# Calculated maximum shift of a host atom and density of states near the Fermi level for point defects in crystals that contain rhodium

For 9 point defects in crystals that contain rhodium, we compute the maximum shift of a host atom and density of states near the Fermi level with PBEsol, using VASP, and collect the results in the table below.

```
crystal   crystal structure                                                                                             defect  max. shift of a host atom (Å)  DOS within 0.4 eV of the Fermi level (states/eV per atom)
Al2RhRu              P4/mmm                                                                       Ru vacancy, cell of 31 atoms                           0.02                                                        0.4
Rh                      fcc                                                                       Rh vacancy, cell of 26 atoms                           0.03                                                        1.4
BaRh2AsP               I4mm                                                                 P-on-As antisite, cell of 25 atoms                           0.06                                                        0.6
Al2NiRh              P4/mmm                                                                Ni-on-Al antisite, cell of 32 atoms                           0.09                                                        0.4
Li2GaRh               I-4m2  Li vacancy (next to 4 Ga, 4 Li and 6 Rh), −3% biaxial strain in the (001) plane, cell of 31 atoms                           0.17                                                        0.3
RhO2               P4_2/mnm                                                                   B interstitial, cell of 25 atoms                           0.31                                                        0.5
CaRh2           cubic Laves                                                                   N interstitial, cell of 25 atoms                           0.35                                                        0.9
Rh2Bi          antifluorite                                                                       Bi vacancy, cell of 23 atoms                           1.01                                                        0.8
CuRh2Se4             spinel                                                                  Se interstitial, cell of 29 atoms                           1.32                                                        0.4
```

Of all the crystals here, the Se interstitial in CuRh2Se4 shows the largest maximum shift of a host atom, at 1.32 Å, while the Ru vacancy in Al2RhRu shows the smallest maximum shift of a host atom, at 0.02 Å. The density of states near the Fermi level does not follow the maximum shift of a host atom in any clear way here.